Listed below are the formation energy and volume per atom of 13 crystals that contain tungsten, as calculated using r2SCAN+rVV10 and the VASP code. Only the mean atomic mass is taken directly from the formula rather than from the calculations.

```
crystal    structure  formation energy (eV/atom)  volume per atom (Å³)  mean atomic mass (u)
Ir3W        P6_3/mmc                      −0.360                 14.40                 190.1
WMoTe3Se        P3m1                      −0.299                 24.45                 123.6
PtWSe4          P2/m                      −0.257                 21.91                 115.8
GaIn7WSe7       P3m1                      −0.287                 27.54                 100.6
In8WSe6S        P3m1                      −0.329                 28.06                 100.5
PtWSe2S2        C2/m                      −0.339                 20.69                 100.2
WMoSe4          P3m1                      −0.416                 20.43                  99.3
HfWSeS3         P3m1                      −1.156                 20.57                  89.6
PtWS4          P-3m1                      −0.538                 18.81                  84.5
TiWSe2S2        P3m1                      −0.962                 19.99                  75.6
W2MoSi6         C222                      −0.332                 13.27                  70.2
WO3           P4/ncc                      −2.284                 13.29                  58.0
Mn3WO6           R-3                      −2.167                 11.66                  44.5
```

Among the crystals considered, PtWSe4 has the highest formation energy (−0.257 eV/atom) and WO3 the lowest (−2.284 eV/atom). For most of the crystals, a higher mean atomic mass goes together with a higher formation energy. One departure from the trend involves Ir3W and GaIn7WSe7: Ir3W has the higher mean atomic mass of the two (190.1 u versus 100.6 u) but the lower formation energy (−0.360 eV/atom versus −0.287 eV/atom). For the 8 crystals that contain selenium, the mean formation energy amounts to −0.506 eV/atom. The remaining crystals average −1.136 eV/atom.